Calculated values of bulk modulus, elastic constant C11 and elastic constant C44, crystals of space group I4/mmm

This table collects calculated bulk modulus, elastic constant C11 and elastic constant C44 for 12 crystals of space group I4/mmm. The calculations used PBEsol and were carried out in the unnamed plane-wave code.

<table>
<tr><th>crystal</th><th>bulk modulus (GPa)</th><th>C11 (GPa)</th><th>C44 (GPa)</th></tr>
<tr><td>CsAgO</td><td>24.52</td><td>40.6</td><td>5.37</td></tr>
<tr><td>CsCr2P2</td><td>40.03</td><td>77.9</td><td>19.75</td></tr>
<tr><td>ThGeTe</td><td>84.61</td><td>136.8</td><td>53.98</td></tr>
<tr><td>TiTaAl2</td><td>144.32</td><td>188.6</td><td>127.21</td></tr>
<tr><td>CoAuSn</td><td>138.00</td><td>196.2</td><td>12.09</td></tr>
<tr><td>Sc2Al2As3N</td><td>101.31</td><td>214.8</td><td>45.46</td></tr>
<tr><td>ZrCu2Si2</td><td>158.42</td><td>242.4</td><td>78.60</td></tr>
<tr><td>NbPt2</td><td>262.62</td><td>303.3</td><td>97.62</td></tr>
<tr><td>GaNi7P2</td><td>209.18</td><td>311.0</td><td>101.24</td></tr>
<tr><td>HfRu2Si2</td><td>210.09</td><td>313.1</td><td>69.11</td></tr>
<tr><td>Nb2W3</td><td>261.41</td><td>441.4</td><td>94.03</td></tr>
<tr><td>NbW8</td><td>306.49</td><td>526.4</td><td>136.30</td></tr>
</table>

- Across the table, NbW8 is at the top end of the bulk modulus range with 306.49 GPa, and CsAgO is at the bottom end with 24.52 GPa.
- In general, a higher elastic constant C11 goes with a higher bulk modulus in this table.
- Compare Sc2Al2As3N and TiTaAl2: the elastic constant C11 is 214.8 GPa for Sc2Al2As3N and 188.6 GPa for TiTaAl2, so Sc2Al2As3N has the higher elastic constant C11. Its bulk modulus is nevertheless lower, at 101.31 GPa against 144.32 GPa.
- The comparison of HfRu2Si2 with NbPt2 gives another exception. Although HfRu2Si2 has a higher elastic constant C11 (313.1 GPa versus 303.3 GPa), its bulk modulus is lower: 210.09 GPa against 262.62 GPa for NbPt2.